Point defects in crystals that contain lead: change in volume per atom and maximum gap near the Fermi level

The table lists the change in volume per atom and maximum gap near the Fermi level of 7 point defects in crystals that contain lead, calculated with PBE in the unnamed code.

```
crystal,crystal structure,defect,change in volume (%),max. gap near the Fermi level (eV)
Pb5Se3S2,C2/m,"Al-doped, cell of 30 atoms",-1.1,0.593
PbS,rock salt,"Br-doped, cell of 32 atoms",1.5,0.364
PbSbClO2,Cmcm,"In-doped, cell of 30 atoms",-0.9,0.945
Pb4SeS3,R-3m,"Br-doped, cell of 32 atoms",1.6,0.314
Fe2PbAs2H2O10,C2/m,16.7% Pt,0.8,0.202
ZrTiPb2O6,Pmm2,"In-doped, cell of 30 atoms",0.3,0.823
Ca3PbF8,P4/mmm,"Au-doped, cell of 48 atoms",-1.3,3.477
```

In most cases, a crystal with a larger change in volume per atom has a smaller maximum gap near the Fermi level. One exception is Br-doped PbS. It has a larger change in volume per atom than Fe2PbAs2H2O10 with 16.7% Pt, 1.5 % against 0.8 %, but a larger maximum gap near the Fermi level, 0.364 eV against 0.202 eV. Au-doped Ca3PbF8 has the largest maximum gap near the Fermi level in the table (3.477 eV). The smallest belongs to Fe2PbAs2H2O10 with 16.7% Pt (0.202 eV).